Band gap and mean nearest-neighbour distance for crystals of two elements

The values in the table are not measured but calculated: band gap and mean nearest-neighbour distance for 8 crystals of two elements, obtained with PBE+D3(BJ) in VASP. The mean atomic mass in the table is simply derived from the formula of each crystal.

```
crystal             band gap (eV)  mean atomic mass (u)  mean nearest-neighbour distance (Å)
Bi4Se3 (C2/m)               0.000                 153.3                               2.9592
Ga2Te3 (R-3m)               0.000                 104.4                               2.7919
BiSe (NiAs type)            0.000                 144.0                               3.0518
WO2 (rutile)                0.000                  71.9                               1.9776
InP (I-4m2)                 0.574                  72.9                               2.5526
ZnO (Pm-3n)                 1.045                  40.7                               1.9929
ZnSe (zinc blende)          1.303                  72.2                               2.4517
CdCl2 (P-4m2)               2.950                  61.1                               2.4957
```

If we order the crystals by mean atomic mass, the band gap mostly falls along the list. Check InP and WO2 for yourself. InP has the higher mean atomic mass (72.9 u, against 71.9 u for WO2), yet its band gap (0.574 eV) is larger than that of WO2 (0.000 eV). WO2 and ZnSe have nearly the same mean atomic mass (71.9 u and 72.2 u), but clearly different band gaps (0.000 eV and 1.303 eV).